## Crystals of space group P-6m2: Fermi velocity and formation energy

For 14 crystals of space group P-6m2, we calculated the Fermi velocity and formation energy with PBEsol as implemented in Quantum ESPRESSO 7.5.

| crystal | mean Fermi velocity (×10⁵ m/s) | formation energy (eV/atom) |
|---|---|---|
| TaCrN2 | 2.128 | -0.88 |
| ZrTiGe2 | 3.590 | -0.49 |
| TiTaN2 | 2.588 | -1.50 |
| Ni2AuSn | 4.557 | 0.01 |
| Al3Cu | 10.094 | -0.02 |
| Co3Pd | 3.042 | 0.09 |
| Ti2SiC | 4.084 | -0.57 |
| Ni2AsBr | 3.341 | -0.12 |
| Cu2AuSn | 9.548 | 0.08 |
| Fe2CoNi | 2.318 | 0.06 |
| HfTaC2 | 6.159 | -0.59 |
| CoNi2Pd | 2.824 | 0.07 |
| FeNiPt2 | 3.056 | -0.08 |
| Re3Mo | 4.079 | 0.12 |

We find no clear link between the formation energy and the Fermi velocity in this set. Averaged over the 3 crystals that contain tantalum, the formation energy is -0.99 eV/atom, against -0.08 eV/atom for the rest. The formation energy is highest for Re3Mo and lowest for TiTaN2.